## Calculated electron affinity, ionisation energy and minimum direct gap for films with (110) faces

9 films with (110) faces were calculated with PBE+D3(BJ) in CP2K. The table gives their electron affinity, ionisation energy and minimum direct gap. Geometry relaxation was done separately, with PBEsol.

```
crystal       crystal structure    film  electron affinity (eV)  ionisation energy (eV)  minimum direct gap (eV)
Ca2ZnN2(110)             I4/mmm  10.0 Å                     2.6                     3.5                      1.1
LiZnN(110)         half-Heusler   8.6 Å                     3.2                     3.8                      0.7
LiAgTe(110)        half-Heusler   4.6 Å                     2.9                     4.4                      1.5
BAs(110)            zinc blende  21.9 Å                     4.7                     5.0                      1.5
InN(110)            zinc blende  10.6 Å                     4.8                     5.2                      0.5
GaP(110)            zinc blende  17.3 Å                     4.2                     5.3                      1.7
MgSiN2(110)               I-42d   9.8 Å                     2.8                     5.4                      2.8
GaCuSe2(110)              I-42d   4.0 Å                     3.5                     5.5                      2.0
NaF(110)              rock salt  13.1 Å                     1.3                     6.2                      5.0
```

The ionisation energy and the minimum direct gap tend to increase together across the table. The trend breaks for InN(110) and Ca2ZnN2(110). Although the ionisation energy of InN(110) is higher, at 5.2 eV against 3.5 eV, its minimum direct gap of 0.5 eV is smaller than the 1.1 eV of Ca2ZnN2(110).